## Shear modulus, heat capacity at 300 K, volume per atom and lattice parameter c of crystals of space group Cc

Below, 6 crystals of space group Cc are listed together with their shear modulus, heat capacity at 300 K, volume per atom and lattice parameter c. All values were computed in VASP 6.6.1 with PBEsol.

| crystal | shear modulus (GPa) | isobaric heat capacity at 300 K (J/(K·mol of atoms)) | volume per atom (Å³) | c (Å) |
|---|---|---|---|---|
| GeO2 | 12.1 | 17.9 | 16.3 | 8.5436 |
| SiS2 | 16.8 | 20.7 | 22.9 | 9.6609 |
| Al2S3 | 23.9 | 21.1 | 21.2 | 6.9747 |
| Ga2S3 | 25.4 | 22.3 | 21.2 | 6.9967 |
| SiSe2 | 13.9 | 22.5 | 26.9 | 10.1724 |
| In2S3 | 13.0 | 23.0 | 25.4 | 7.3452 |

The heat capacity at 300 K ranges from 17.9 J/(K·mol of atoms) for GeO2 to 23.0 J/(K·mol of atoms) for In2S3. Volume per atom and heat capacity at 300 K are positively correlated in this set: crystals whose volume per atom is larger mostly have a higher heat capacity at 300 K. Compared with Ga2S3, SiS2 combines a larger volume per atom (22.9 Å³ versus 21.2 Å³) with a lower heat capacity at 300 K (20.7 J/(K·mol of atoms) versus 22.3 J/(K·mol of atoms)), contrary to the tendency stated above. Descending the group gives Al2S3 21.1 J/(K·mol of atoms), Ga2S3 22.3 J/(K·mol of atoms), In2S3 23.0 J/(K·mol of atoms), that is, a heat capacity at 300 K that grows with every step.